Calculations with r2SCAN in VASP were carried out for 9 films that contain caesium. The table lists the resulting ionisation energy, minimum direct gap and surface energy.

| crystal | crystal structure | film | ionisation energy (eV) | minimum direct gap (eV) | surface energy (J/m²) |
|---|---|---|---|---|---|
| CsLiS(11-20) | P6_3/mmc | 8.5 Å | 3.8 | 2.61 | 0.3 |
| CsCd4P3(11-20) | R-3m | 10.9 Å | 4.1 | 0.49 | 0.5 |
| Cs3AlF6(110) | Fm-3m | 9.8 Å | 7.0 | 5.75 | 0.3 |
| CsGeBr2Cl(010) | Cm | 12.0 Å | 6.0 | 3.02 | 0.1 |
| CsClO4(001) | F-43m | 8.1 Å | 7.5 | 6.42 | 0.1 |
| CsH(110) | CsCl type | 7.9 Å | 3.0 | 3.18 | 0.2 |
| CsO(010) | Immm | 12.7 Å | 2.4 | 1.63 | 0.2 |
| CsGaS2(001) | C2/c | 8.3 Å | 5.5 | 3.17 | 0.4 |
| Cs2NaInCl6(110) | Fm-3m | 14.8 Å | 7.2 | 3.50 | 0.2 |

As a rule, where the ionisation energy was higher, the minimum direct gap was larger too. CsCd4P3(11-20) and CsH(110) went against this trend. CsCd4P3(11-20) had the higher ionisation energy of the two (4.1 eV against 3.0 eV), yet its minimum direct gap was smaller: 0.49 eV against 3.18 eV. CsClO4(001) came out with the largest minimum direct gap, 6.42 eV. At the other end, CsCd4P3(11-20) gave 0.49 eV.